**Computed ionisation energy, minimum direct gap and electron affinity for films that contain phosphorus**

Below are the calculated ionisation energy, minimum direct gap and electron affinity of 10 films that contain phosphorus. All values come from LDA calculations in VASP 6.6.1. Before these calculations, all structures had been relaxed with PBEsol.

| crystal | crystal structure | film | ionisation energy (eV) | minimum direct gap (eV) | electron affinity (eV) |
|---|---|---|---|---|---|
| ThHfAg2P2O2(100) | – | 8 Å, Hf at the surface | 4.3 | 0.30 | 4.1 |
| Al3AsP2(11-20) | P3m1 | 5.9 Å | 5.7 | 0.39 | 5.4 |
| Al4SbAs2P(010) | Cm | 10.2 Å | 5.4 | 0.85 | 4.8 |
| NaLi5P2(11-20) | P3m1 | 8.6 Å | 3.7 | 0.99 | 2.7 |
| TlSbPBr(11-20) | R3m | 7.9 Å | 4.5 | 1.15 | 3.4 |
| Al5As4P(100) | Imm2 | 8.0 Å | 5.6 | 1.17 | 4.5 |
| Al2AsP(11-20) | R3m | 15.8 Å | 5.6 | 1.45 | 4.7 |
| AlP(11-20) | wurtzite | 5.8 Å | 5.9 | 1.45 | 4.7 |
| AlIn2P3(100) | I-4m2 | 8.1 Å | 5.5 | 1.47 | 4.4 |
| BP(10-10) | wurtzite | 8.3 Å | 5.3 | 1.71 | 4.7 |

In general, the electron affinity is larger where the ionisation energy is higher. Al5As4P(100) and Al4SbAs2P(010) run against this tendency. The ionisation energy is 5.6 eV for Al5As4P(100) and 5.4 eV for Al4SbAs2P(010), but the electron affinity of Al5As4P(100), 4.5 eV, is smaller than that of Al4SbAs2P(010), 4.8 eV.